# Volume per atom and density in a set of crystals of two elements

VASP was used with rev-vdW-DF2 for all entries. The table holds volume per atom and density. It covers 10 crystals of two elements.

```
crystal  structure  volume per atom (Å³)  density (g/cm³)
ThAs     rock salt                26.873              9.5
SnTe          Cmcm                31.848              6.4
BTe           R-3m                20.680              5.6
AlNi         P-3m1                12.868              5.5
As2Se3        Pnma                24.310              5.3
SnS         Pmn2_1                24.758              5.1
ZnS      rock salt                16.382              4.9
ZrI4         P-43m                46.425              4.3
Si3Sn           Pm                23.735              3.5
Se2C          Cmce                28.149              3.3
```

The top value of the volume per atom belongs to ZrI4: 46.425 Å³. The bottom value belongs to AlNi: 12.868 Å³. In this set, the density does not follow the volume per atom in any clear way. Density is the mean atomic mass divided by the volume per atom. With mass in u and volume in Å³, multiply by 1.6605 to get g/cm³.